The values below are transverse speed of sound, bulk modulus and shear modulus of 13 crystals of space group I4/mmm, computed with PET-OMat-S as implemented in UPET 0.3.1.

```
crystal     transverse speed of sound (km/s)  bulk modulus (GPa)  shear modulus (GPa)
CaGe2                                    1.6                50.9                11.10
CuPdSn                                   1.9               103.5                34.63
K2Na4MnCl8                               2.4                18.9                11.65
FeP                                      2.5               205.7                37.05
FeCo8Se4S4                               2.7               121.1                47.31
Ni3Pd                                    2.8               187.5                74.34
TiMn2Ga5                                 2.9               107.1                59.02
Al2FeNi5                                 3.2               165.2                75.05
Hf2TiMoN4                                3.2               272.2               110.11
ZrHf4N5                                  3.3               251.9               133.87
Nb5W3C8                                  3.9               314.6               157.02
CrN                                      4.7               197.3               135.20
CrSi2                                    5.7               196.4               161.59
```

Crystals with a higher transverse speed of sound mostly have a higher shear modulus as well, though not without exception. K2Na4MnCl8 has a higher transverse speed of sound than CuPdSn (2.4 km/s against 1.9 km/s), yet its shear modulus is lower: 11.65 GPa against 34.63 GPa. Of all entries, CrSi2 has the highest transverse speed of sound, 5.7 km/s, and CaGe2 the lowest, 1.6 km/s.